Surface energy and band gap of films that contain sulfur

This file covers 11 films that contain sulfur. Their surface energy and band gap are results of calculations with PBE in Quantum ESPRESSO, not measured values.

| crystal | crystal structure | film | surface energy (J/m²) | band gap (eV) |
|---|---|---|---|---|
| Pb5SeS4(100) | Immm | 6.4 Å | 0.515 | 0.00 |
| GaInS3(10-10) | R32 | 5.6 Å | 0.004 | 1.92 |
| Li3PSe2S2(110) | Fmm2 | 8.7 Å | 0.250 | 2.31 |
| ZnS(110) | zinc blende | 15.4 Å | 0.416 | 2.23 |
| Na2Bi2TeS3(010) | Cm | 10.4 Å | 0.434 | 0.94 |
| CdHg4S5(100) | I-4m2 | 8.5 Å | 0.190 | 0.83 |
| Ni3S2(10-11) | R32 | 4.1 Å | 0.724 | 0.00 |
| Rh2S3(0001) | R-3c | 7.9 Å | 0.977 | 0.21 |
| Mg2TeS(010) | Cm | 10.8 Å | 0.315 | 2.29 |
| CuAsS(001) | Pnma | 8.2 Å | 0.907 | 0.00 |
| CdS(10-10) | P6_3mc | 7.3 Å | 0.373 | 1.37 |

In general, a higher surface energy is accompanied by a smaller band gap, with some exceptions. One case that departs from this is ZnS(110), whose surface energy of 0.416 J/m² exceeds the 0.190 J/m² of CdHg4S5(100), while its band gap of 2.23 eV is larger than the 0.83 eV of CdHg4S5(100). Values of the surface energy lie between 0.004 J/m², for GaInS3(10-10), and 0.977 J/m², for Rh2S3(0001).